# Computed minimum direct gap, ionisation energy and electron affinity for sheets that contain hydrogen

Calculations with HSE06@PBE in GPAW gave the minimum direct gap, ionisation energy and electron affinity of 10 sheets that contain hydrogen, which are listed in the table. All structures were taken from prior relaxations with r2SCAN+D3(BJ).

```
crystal           form  minimum direct gap (eV)  ionisation energy (eV)  electron affinity (eV)
Mg2H2O3       2 layers                    4.310                   5.115                   0.805
MgCdH4O4      2 layers                    4.175                   5.382                   1.281
ZnH2O2        2 layers                    4.271                   5.391                   1.170
ZnCdH4O4      2 layers                    3.966                   5.411                   1.581
SiH       single layer                    3.203                   5.513                   2.590
CdH2O2        3 layers                    3.563                   5.577                   2.061
CaH2O2        2 layers                    5.373                   6.248                   0.875
LiHO          3 layers                    5.528                   6.362                   0.834
SnH4N2F2  single layer                    5.019                   6.867                   1.871
AlHO2         4 layers                    6.071                   6.987                   0.916
```

Of all entries, AlHO2 gave the largest minimum direct gap (6.071 eV) and SiH the smallest (3.203 eV). In general, the electron affinity was smaller where the minimum direct gap was larger. Against this, AlHO2 had a larger minimum direct gap than Mg2H2O3 (6.071 eV and 4.310 eV), while its electron affinity was larger (0.916 eV and 0.805 eV). Averaged over the 3 crystals that contain cadmium, the minimum direct gap was 3.901 eV, against 4.825 eV for the rest.